## Band gap, formation energy and density, calculated for crystals that contain indium

Below are 10 crystals that contain indium with their band gap, formation energy and density. All values were calculated with rSCAN using VASP.

```
crystal      structure  band gap (eV)  formation energy (eV/atom)  density (g/cm³)
YSc3In2N6         Amm2            1.2                       −1.37            5.992
ScIn2N3           P3m1            1.0                       −0.72            5.781
GaInN2           P-4m2            0.7                       −0.35            6.608
AlIn2Sb2P        I-4m2            0.6                       −0.26            4.913
AlIn2Sb2As       I-4m2            0.4                       −0.28            5.138
In4As3P             Cm            0.3                       −0.38            5.350
In4As3P           Amm2            0.2                       −0.38            5.348
Ga3In2Sb3N8         Pm            0.2                        0.05            6.348
GaIn2Sb2As        P3m1            0.0                       −0.26            5.529
Mg2InTl          F-43m            0.0                        0.05            6.135
```

Crystals that contain nitrogen (4 in the table) average 0.8 eV in band gap, and the rest 0.2 eV. The formation energy and the band gap broadly run in opposite directions: crystals with a higher formation energy generally have a smaller band gap. For AlIn2Sb2P and In4As3P (Amm2) the order is different: AlIn2Sb2P has the higher formation energy (−0.26 eV/atom versus −0.38 eV/atom), while its band gap (0.6 eV) is larger than that of In4As3P (Amm2) (0.2 eV). Calculations of this kind do not show whether all of these crystals can be made, and some exist only on paper.